## Crystals of four elements and their calculated degree of spin polarisation near the Fermi level and net spin moment per atom

We list 11 crystals of four elements in the table below. Each row shows the degree of spin polarisation near the Fermi level and net spin moment per atom of one crystal. These values were computed with PBE in GPAW. The geometries come from an earlier relaxation with PBE+D3(BJ), a separate method.

| crystal | structure | degree of spin polarisation (%) | net moment per atom (μB) |
|---|---|---|---|
| ZrTiBr3Cl3 | P31m | 80 | 0.0 |
| ReMoSe2S2 | P-6m2 | 12 | 0.1 |
| VInSe2S2 | P-6m2 | 37 | 0.1 |
| VMoSe2S2 | P3m1 | 38 | 0.1 |
| VSbAs2Br2 | P-6m2 | 25 | 0.1 |
| Co3Ni2Si3Ge2 | Cmmm | 16 | 0.1 |
| CaNiPI | R3m | 5 | 0.1 |
| NbVSe2S2 | P-6m2 | 28 | 0.1 |
| VSbAs2I2 | P-6m2 | 35 | 0.2 |
| VFeSe2S2 | P-6m2 | 34 | 0.3 |
| MgMnPCl | R3m | 64 | 1.1 |

Sorting these crystals by degree of spin polarisation near the Fermi level gives no clear pattern in the net spin moment per atom. Among these crystals, the degree of spin polarisation near the Fermi level is highest for ZrTiBr3Cl3 (80 %). It is lowest for CaNiPI (5 %).

These results say nothing about whether each crystal can be made. Some are known only from calculations.